This table holds electron affinity, ionisation energy and band gap of 10 films with (11-20) faces, all worked out by calculation in VASP with HSEsol. The structures had been relaxed beforehand with PBE.

```
crystal          crystal structure   film  electron affinity (eV)  ionisation energy (eV)  band gap (eV)
NaAuTe(11-20)             P6_3/mmc  4.7 Å                    2.91                    4.11          1.203
PbSnS2(11-20)                 R-3m  8.4 Å                    3.34                    5.00          1.661
In3SbAsP(11-20)               P3m1  4.4 Å                    3.53                    5.56          2.030
Al2PN(11-20)                  P3m1  7.0 Å                    3.51                    5.84          2.332
AlGaPN(11-20)                  R3m  7.1 Å                    4.18                    5.94          1.760
ZnTe(11-20)               wurtzite  8.7 Å                    3.19                    5.98          2.792
Al2AsP(11-20)                  R3m  9.9 Å                    4.48                    5.98          1.500
ZnCdTe2(11-20)                P3m1  9.0 Å                    3.54                    5.99          2.452
InN(11-20)                wurtzite  7.2 Å                    4.79                    6.01          1.214
CdHgSeS(11-20)                P3m1  6.5 Å                    4.18                    6.42          2.239
```

A higher ionisation energy tends to go with a larger electron affinity, though not in every case. Not every pair follows the tendency. ZnTe(11-20) has a higher ionisation energy than In3SbAsP(11-20) (5.98 eV and 5.56 eV), but its electron affinity is smaller (3.19 eV and 3.53 eV). ZnCdTe2(11-20) (5.99 eV) and InN(11-20) (6.01 eV) are close in ionisation energy, yet their electron affinity values, 3.54 eV and 4.79 eV, differ clearly. At the top of the range in ionisation energy stands CdHgSeS(11-20), with 6.42 eV. At the bottom stands NaAuTe(11-20), with 4.11 eV.